**A table of Debye temperature, basal-plane product of resistivity and mean free path and Poisson's ratio for crystals that contain niobium**

The table below lists the Debye temperature, basal-plane product of resistivity and mean free path and Poisson's ratio of 9 crystals that contain niobium. All values were calculated with PBE in VASP.

| crystal | structure | elastic Debye temperature (K) | basal-plane product of resistivity and mean free path (×10⁻¹⁶ Ω m²) | Poisson's ratio |
|---|---|---|---|---|
| TiNbC2 | P4/mmm | 852 | 9.777 | 0.201 |
| NbN | WC type | 763 | 57.026 | 0.222 |
| TiNbB2 | P4/mmm | 678 | 9.307 | 0.248 |
| NbCr2MoN2 | P4mm | 640 | 9.275 | 0.281 |
| NbP | WC type | 551 | 50.921 | 0.246 |
| NbAlCo2 | P4/mmm | 490 | 8.159 | 0.295 |
| TaNbP2 | P-6m2 | 487 | 58.174 | 0.242 |
| TaNbN | P3m1 | 447 | 10.630 | 0.294 |
| TaNb | P4/mmm | 244 | 4.351 | 0.386 |

The basal-plane product of resistivity and mean free path spans a range from 4.351 ×10⁻¹⁶ Ω m² for TaNb up to 58.174 ×10⁻¹⁶ Ω m² for TaNbP2. These are the smallest and largest values in the table. As a rule, crystals with a higher Poisson's ratio have a smaller basal-plane product of resistivity and mean free path, though the rule does not hold in every case. One exception is given by NbP and TiNbC2, with values of Poisson's ratio of 0.246 and 0.201 and values of basal-plane product of resistivity and mean free path of 50.921 ×10⁻¹⁶ Ω m² and 9.777 ×10⁻¹⁶ Ω m². Here the crystal with the higher Poisson's ratio, NbP, has the larger basal-plane product of resistivity and mean free path. Looking only at the Poisson's ratio, we could hardly tell TiNbB2 (0.248) from NbP (0.246). Their basal-plane product of resistivity and mean free path, however, is clearly different, with 9.307 ×10⁻¹⁶ Ω m² for TiNbB2 and 50.921 ×10⁻¹⁶ Ω m² for NbP.